Calculations with TPSS in VASP 6.6.1 give the volume per atom, band gap and effective electron mass of 9 crystals that contain indium. The table collects the results.

| crystal | volume per atom (Å³) | band gap (eV) | electron mass (mₑ) |
|---|---|---|---|
| InBN2 (P3m1) | 10.655 | 0.63 | 0.14 |
| InBN2 (R3m) | 10.679 | 0.65 | 0.14 |
| AlIn3B2N6 (P31m) | 11.371 | 0.65 | 0.13 |
| GaInO3 (C2/m) | 11.832 | 1.42 | 0.18 |
| In6WO12 (R-3) | 12.643 | 2.04 | 0.24 |
| Sc5InN6 (P-6m2) | 13.807 | 1.17 | 0.59 |
| InCuO2 (R-3m) | 14.035 | 0.32 | 0.49 |
| AlInP2 (R3m) | 23.317 | 1.43 | 0.32 |
| InPS4 (I-4) | 25.900 | 2.55 | 0.44 |

A trend is visible. Crystals with a larger effective electron mass mostly show a larger volume per atom. Compare Sc5InN6 and AlInP2. The effective electron mass of Sc5InN6 is larger, at 0.59 mₑ against 0.32 mₑ. Yet its volume per atom is smaller: 13.807 Å³ against 23.317 Å³. Of all entries, Sc5InN6 has the largest effective electron mass (0.59 mₑ). At the other end stands AlIn3B2N6, with 0.13 mₑ. Consider the 3 crystals that contain boron. Their mean effective electron mass is 0.14 mₑ. The remaining crystals average 0.38 mₑ.